**Crystals of space group P3m1 that contain tellurium: densities of states near the Fermi level**

The table lists densities of states near the Fermi level for 19 crystals of space group P3m1 that contain tellurium, calculated with LDA in GPAW 26.7.0. The structures used here are rev-vdW-DF2 relaxations. The mean atomic mass follows directly from the composition and was not calculated.

| crystal | mean atomic mass (u) | DOS within 0.2 eV of the Fermi level (states/eV per atom) |
|---|---|---|
| TaReTeSe3 | 121.9 | 0.833 |
| TaWTe3S | 129.9 | 0.699 |
| PtWSnTe6 | 140.4 | 0.625 |
| ZrTaTeSe3 | 106.1 | 0.589 |
| WGeTe2S2 | 96.0 | 0.587 |
| WPbTe2S2 | 118.4 | 0.580 |
| TiWTeS3 | 75.9 | 0.575 |
| Pt2TeSe3 | 125.8 | 0.556 |
| NbPtTe2Se2 | 116.9 | 0.551 |
| HfWTeS3 | 97.7 | 0.547 |
| TaMoTe2Se2 | 115.0 | 0.520 |
| NbMoTeSe3 | 92.2 | 0.503 |
| HfMoTe2S2 | 99.0 | 0.418 |
| VMoTe3Se | 101.4 | 0.412 |
| TiMoTe2Se2 | 92.8 | 0.406 |
| HfWTe4 | 145.5 | 0.347 |
| InGe2SbTe5 | 113.3 | 0.343 |
| Hf2TeSeS2 | 104.6 | 0.332 |
| Hg2SnTe2Se | 142.3 | 0.275 |

Here the density of states near the Fermi level says little about the mean atomic mass.